## Crystals of three elements: calculated effective hole mass and effective electron mass

The effective hole mass and effective electron mass of 16 crystals of three elements were calculated with PBE, using GPAW 26.7.0, and are collected in the table. The mean atomic mass follows from the formula alone and was not calculated.

| crystal | structure | hole mass (mₑ) | mean atomic mass (u) | electron mass (mₑ) |
|---|---|---|---|---|
| Hf3Si3N8 | R3 | 2.01 | 52.3 | 0.915 |
| CsPbF3 | cubic perovskite | 0.36 | 79.4 | 0.442 |
| Ta3NbO10 | Pm | 2.15 | 56.8 | 0.662 |
| In2TeS | Cm | 0.88 | 97.3 | 0.311 |
| ZnSnO3 | R32 | 1.72 | 46.4 | 0.179 |
| Ta2ZnO6 | P4_2/mnm | 1.96 | 58.1 | 0.958 |
| Rb2Pd3Te4 | Fddd | 0.76 | 111.2 | 0.574 |
| MgCd3Se4 | P-43m | 0.26 | 84.7 | 0.100 |
| Si2SnC3 | Imm2 | 0.59 | 35.2 | 0.293 |
| Ga2CS | P3m1 | 0.30 | 45.9 | 0.147 |
| Sr2CaCl6 | I4/mmm | 2.24 | 47.6 | 0.438 |
| In2TeS | Fdd2 | 0.54 | 97.3 | 0.503 |
| LiSbTe2 | R-3m | 0.63 | 96.0 | 0.143 |
| CaPb3Se4 | Pm-3m | 0.12 | 122.2 | 0.121 |
| NaPbI3 | cubic perovskite | 0.14 | 122.2 | 0.169 |
| W2TeO9 | Cmmm | 1.72 | 53.3 | 0.359 |

- Crystals with a larger effective hole mass tend to have a larger effective electron mass.
- ZnSnO3 and In2TeS (Fdd2) depart from this tendency. ZnSnO3 has the larger effective hole mass (1.72 mₑ against 0.54 mₑ), yet its effective electron mass (0.179 mₑ) is smaller than that of In2TeS (Fdd2) (0.503 mₑ).
- With 2.24 mₑ, Sr2CaCl6 shows the largest effective hole mass of the crystals listed, whereas CaPb3Se4 shows the smallest effective hole mass, 0.12 mₑ.